# Computed density and maximum zone-centre phonon frequency without LO shift for crystals that contain tellurium

We calculated the density and maximum zone-centre phonon frequency without LO shift of 9 crystals that contain tellurium with CHGNet 0.3.0+D3(BJ), using the chgnet package, and list them in the following table.

```
crystal      structure  density (g/cm³)  max. phonon at Γ, no LO shift (cm⁻¹)
HgTe       zinc blende            7.766                                 70.96
BiSbTe3            R3m            7.295                                140.99
BiTeBr            Pnma            7.212                                116.58
Sb2Te3            R-3m            6.579                                124.00
CdTe       zinc blende            5.749                                115.11
Cd2TeSe          P-4m2            5.668                                130.86
GaTe             P-6m2            5.519                                188.65
Al4Te2SeS         P3m1            3.889                                419.53
MgTe       zinc blende            3.836                                163.23
```

Crystals with a higher maximum zone-centre phonon frequency without LO shift tend to have a lower density. The trend does not hold for BiSbTe3 and CdTe, among others: BiSbTe3 has the higher maximum zone-centre phonon frequency without LO shift of the two (140.99 cm⁻¹ against 115.11 cm⁻¹) but a higher density (7.295 g/cm³ against 5.749 g/cm³).